**Calculated density and Debye temperature for crystals of space group Pm**

This page collects calculated density and Debye temperature for 19 crystals of space group Pm. The calculations used MACE-MPA-0 in MACE 0.3.16.

```
crystal        density (g/cm³)  elastic Debye temperature (K)
Pd2PtIrSi2Ge2           10.652                         311.24
NiPdIr2Si4               9.790                         383.91
CoNiPt2Si4               9.498                         402.69
Co2Cu3Ag                 9.081                         334.42
Ni2PtRuSi2Ge2            8.985                         363.53
ZrHfTi2Mo2N6             8.280                         522.66
CoPtRu6Si8               8.211                         497.84
Ni2Pd2SiGe3              8.179                         321.86
Zn3Ag3Sn2                8.011                         144.10
Hf2GeN4                  7.703                         297.71
Ba2SrPb3O9               7.655                         226.20
Zr2Ni2SiGe3              7.168                         331.76
ZrTi2TaSi4               6.362                         503.80
YSc4InN6                 5.271                         704.32
SiGe3Sn2N8               5.163                         456.47
Si3Sn3N8                 4.804                         459.91
GaInTeS                  4.613                         158.20
Si3Ge3Sn2                4.473                         299.70
YAl3O6                   3.898                         544.52
```

Of all entries, Pd2PtIrSi2Ge2 has the highest density, 10.652 g/cm³. YAl3O6 has the lowest one, 3.898 g/cm³. Knowing the density tells little about the Debye temperature here.